Each of the 9 films that contain zirconium in this table comes with its density of states near the Fermi level and work function, as calculated with LDA in VASP. These calculations start from structures that had already been relaxed with another method, PBEsol.

| crystal | crystal structure | film | DOS within 0.2 eV of the Fermi level (states/eV per atom) | work function (eV) |
|---|---|---|---|---|
| ZrTiMo2C4(010) | C2/m | 7.7 Å | 0.557 | 4.11 |
| Zr2TaN3(10-10) | – | 8 Å, Ta at the surface | 0.357 | 4.04 |
| Zr3CN2(10-10) | P-3m1 | 11.3 Å | 0.336 | 3.76 |
| ZrCuSi2(100) | P4/nmm | 3.7 Å | 0.694 | 4.88 |
| Zr2N(001) | rutile | 8.2 Å | 0.899 | 3.31 |
| ZrHfZn(110) | – | 9 Å, Zn at the surface | 1.051 | 4.34 |
| ZrC(001) | rock salt | 14.0 Å | 0.165 | 4.29 |
| Zr2CN(110) | P4/mmm | 9.2 Å | 0.208 | 3.32 |
| Zr3Ga2(100) | P4/mbm | 3.6 Å | 1.586 | 4.05 |

Sorting the crystals by work function does not bring any clear order to their densities of states near the Fermi level. The 4 crystals that contain nitrogen have a mean work function of 3.61 eV, compared with 4.33 eV for the rest.